**Crystals that contain gallium and their maximum zone-centre phonon frequency without LO shift, minimum optical phonon frequency and mean nearest-neighbour distance**

This page gathers maximum zone-centre phonon frequency without LO shift, minimum optical phonon frequency and mean nearest-neighbour distance for 18 crystals that contain gallium. None of these numbers are measured. They come from PBE calculations run in VASP.

| crystal | structure | max. phonon at Γ, no LO shift (cm⁻¹) | min. optical phonon at Γ (cm⁻¹) | mean nearest-neighbour distance (Å) |
|---|---|---|---|---|
| Ga2BiAs | P-4m2 | 197 | 48.89 | 2.60 |
| GaAgSi | half-Heusler | 208 | 104.99 | 2.65 |
| TaGa3 | I4/mmm | 215 | 81.09 | 2.71 |
| GaAgSe2 | I-42d | 225 | 27.03 | 2.51 |
| Al2GaSb3 | Imm2 | 305 | 58.07 | 2.69 |
| Ga3AlAs4 | Amm2 | 351 | 58.84 | 2.48 |
| Al2Ga3As5 | R3m | 366 | 43.30 | 2.48 |
| AlGaIn2S6 | P-6m2 | 418 | -122.33 | 2.46 |
| AlGa3SbP3 | Amm2 | 428 | 56.66 | 2.42 |
| GaIn3As3N | Pm | 458 | 44.53 | 2.35 |
| Ru3GaC | Pm-3m | 534 | -66.05 | 2.18 |
| ScAlGaN3 | Imm2 | 617 | 120.84 | 2.09 |
| Sc2GaInO6 | P-3m1 | 626 | 61.69 | 2.09 |
| AlGaIn2O4 | P-3m1 | 626 | 42.55 | 2.06 |
| YGaN2 | Pmc2_1 | 634 | 87.07 | 2.04 |
| AlGaO3 | R-3c | 689 | -165.57 | 1.86 |
| GaAlN2 | Pmc2_1 | 698 | 139.89 | 1.92 |
| GaAl3N4 | Pmm2 | 731 | 178.79 | 1.91 |

Knowing the maximum zone-centre phonon frequency without LO shift of one of these crystals tells you little about its minimum optical phonon frequency. The mean minimum optical phonon frequency is 114.22 cm⁻¹ for the 5 crystals that contain nitrogen and 17.63 cm⁻¹ for all others. A word on reading the table: frequencies listed as negative are really imaginary. Their presence tells us that this form of the structure is not stable.